# Table of density of states near the Fermi level and work function for films with (101) faces that contain silicon

The table lists the density of states near the Fermi level and work function of 9 films with (101) faces that contain silicon, calculated with r2SCAN in VASP. The crystal structures were relaxed beforehand with a different method, PBEsol.

\begin{tabular}{lrrrr}
\hline
crystal & crystal structure & film & DOS within 0.2 eV of the Fermi level (states/eV per atom) & work function (eV) \\
\hline
NiRuSi4(101) & P4/mmm & 6.4 Å & 0.39 & 5.2 \\
W2SiGe3(101) & – & 12 Å, Si at the surface & 0.40 & 5.1 \\
WSi2(101) & I4/mmm & 5.9 Å & 0.59 & 5.0 \\
W3Si4Ge2(101) & – & 9 Å, Ge at the surface & 0.40 & 5.0 \\
LaMn2Si2(101) & I4/mmm & 3.7 Å & 0.80 & 4.7 \\
W3Si4As2(101) & – & 9 Å, As at the surface & 0.24 & 4.6 \\
NiRuSi3Ge(101) & – & 13 Å, Ge at the surface & 0.27 & 4.6 \\
AlNiRuSi3(101) & – & 13 Å, Al at the surface & 0.39 & 4.3 \\
Nb4CoSi(101) & P4/mcc & 3.9 Å & 0.98 & 4.2 \\
\hline
\end{tabular}

Of all entries, NiRuSi4(101) has the largest work function, 5.2 eV, and Nb4CoSi(101) the smallest, 4.2 eV. In this table, work function and density of states near the Fermi level show no clear relation.